## Minimum optical phonon frequency, mean nearest-neighbour distance and formation energy across crystals that contain hafnium

Here we have 9 crystals that contain hafnium, and for each one the table lists the minimum optical phonon frequency, mean nearest-neighbour distance and formation energy, all calculated with PBE in CP2K.

| crystal | structure | min. optical phonon at Γ (cm⁻¹) | mean nearest-neighbour distance (Å) | formation energy (eV/atom) |
|---|---|---|---|---|
| HfTiO4 | P-4m2 | -107 | 1.98 | -3.2086 |
| Ba2HfTiSe6 | Fm-3m | -73 | 2.78 | -1.5296 |
| HfTiSe4 | Imma | -81 | 2.61 | -1.2610 |
| HfSe2 | P4_2/nmc | -54 | 2.68 | -1.0649 |
| HfPd2 | I4/mmm | 125 | 2.81 | -0.8398 |
| HfZnCu2Se4 | I-42m | 38 | 2.47 | -0.6546 |
| HfSiSe4 | P-4m2 | 45 | 2.56 | -0.4849 |
| HfMoS5 | I4mm | -49 | 2.29 | -0.4798 |
| HfTiSi2Ge2 | F222 | 95 | 2.65 | -0.4268 |

On the whole, minimum optical phonon frequency and formation energy go up together, in the sense that crystals whose minimum optical phonon frequency is higher mostly have a higher formation energy. Not every pair fits. With 125 cm⁻¹, HfPd2 has a higher minimum optical phonon frequency than HfMoS5 (-49 cm⁻¹), and still its formation energy of -0.8398 eV/atom is lower than that of HfMoS5, -0.4798 eV/atom. Of all the crystals here, HfPd2 gives the highest minimum optical phonon frequency, 125 cm⁻¹, and HfTiO4 the lowest minimum optical phonon frequency, -107 cm⁻¹. If a phonon frequency in the table has a minus sign, that's the convention for an imaginary frequency. And an imaginary frequency is the sign that the crystal isn't stable in this form.